Using CP2K 2026.2 at the PBEsol level, I obtained the band gap and effective electron mass of 9 crystals of space group R3 that contain oxygen, as listed below. The structures used here had already been relaxed with PBE.

```json
[
  {"crystal": "Mg2ZrSiO6", "band gap (eV)": 4.6, "electron mass (mₑ)": 0.769},
  {"crystal": "Mg2SiGeO6", "band gap (eV)": 4.2, "electron mass (mₑ)": 0.375},
  {"crystal": "BaHfAl2O6", "band gap (eV)": 4.2, "electron mass (mₑ)": 0.396},
  {"crystal": "NaTeH6O6F", "band gap (eV)": 3.3, "electron mass (mₑ)": 0.719},
  {"crystal": "Mg2SiSnO6", "band gap (eV)": 3.3, "electron mass (mₑ)": 0.348},
  {"crystal": "Mg2GeSnO6", "band gap (eV)": 2.8, "electron mass (mₑ)": 0.283},
  {"crystal": "LiV2HO6", "band gap (eV)": 2.2, "electron mass (mₑ)": 2.159},
  {"crystal": "MgZnSn2O6", "band gap (eV)": 1.7, "electron mass (mₑ)": 0.211},
  {"crystal": "BaHfMn2O6", "band gap (eV)": 0.7, "electron mass (mₑ)": 2.654}
]
```

The effective electron mass is largest for BaHfMn2O6, with 2.654 mₑ, and smallest for MgZnSn2O6, with 0.211 mₑ. The band gap and the effective electron mass do not appear to be related in any clear way here. Split into two groups, the table gives a mean effective electron mass of 0.397 mₑ for the 5 crystals that contain magnesium and 1.482 mₑ for all others.

These results say nothing about whether each crystal can be made. A few exist only on paper.